### Computed elastic constant C44 and effective electron mass of crystals of space group P3m1

This table collects calculated elastic constant C44 and effective electron mass for 11 crystals of space group P3m1. The calculations used PBE and were carried out in GPAW 26.7.0.

| crystal | C44 (GPa) | electron mass (mₑ) |
|---|---|---|
| LiCuCl2 | 7 | 0.353 |
| Ge2SnTe2Se | 25 | 0.310 |
| Mg2ZnCdO4 | 32 | 0.236 |
| Mg3TeSeS | 13 | 0.223 |
| ZnSiN2 | 72 | 0.213 |
| Mg2ZnCdS4 | 18 | 0.200 |
| LiInS2 | 11 | 0.186 |
| Zn3CdS4 | 23 | 0.157 |
| MgCdTe2 | 11 | 0.114 |
| Zn2CdHgS4 | 19 | 0.108 |
| MgCd3Te2Se2 | 12 | 0.087 |

- Sorting by effective electron mass does not produce any recognizable order in the elastic constant C44.
- Averaged over the 5 crystals that contain zinc, the elastic constant C44 is 33 GPa. For the rest of the table the mean is 13 GPa.
- Across the table, ZnSiN2 is at the top end of the elastic constant C44 range with 72 GPa, and LiCuCl2 is at the bottom end with 7 GPa.